**Calculated minimum optical phonon frequency, density and maximum zone-centre phonon frequency without LO shift of crystals of space group R-3m**

The table lists the minimum optical phonon frequency, density and maximum zone-centre phonon frequency without LO shift of 7 crystals of space group R-3m, calculated with SevenNet-0+D3(BJ) in SevenNet 0.13.0. The mean atomic mass came from the formula, not from the calculations.

```
crystal         min. optical phonon at Γ (cm⁻¹)  density (g/cm³)  mean atomic mass (u)  max. phonon at Γ, no LO shift (cm⁻¹)
KNaF2                                     131.1            2.680                 25.02                                283.92
RbNaF2                                    104.4            3.572                 36.61                                279.93
CsNaF2                                     78.6            4.174                 48.47                                264.75
ScAl6InN8                                  78.8            4.949                 27.11                                778.12
ScGaN2                                    133.8            5.717                 35.67                                674.61
SrZr2Nb2Pb2O12                           -146.9            6.423                 55.91                                865.83
Bi2Te2Se                                   33.0            7.890                150.43                                145.82
```

As a tendency, crystals with a higher mean atomic mass also showed a higher density. A counterexample was RbNaF2 compared with ScAl6InN8. Its mean atomic mass of 36.61 u exceeded the 27.11 u of ScAl6InN8, but its density of 3.572 g/cm³ was lower than the 4.949 g/cm³ of ScAl6InN8. With a volume per atom of 17.02 Å³ against 9.09 Å³, RbNaF2 ended up less dense than ScAl6InN8 despite its heavier atoms.

The phonon frequencies were tabulated with imaginary values given as negative numbers, so a negative entry marked the structure as not stable in this form.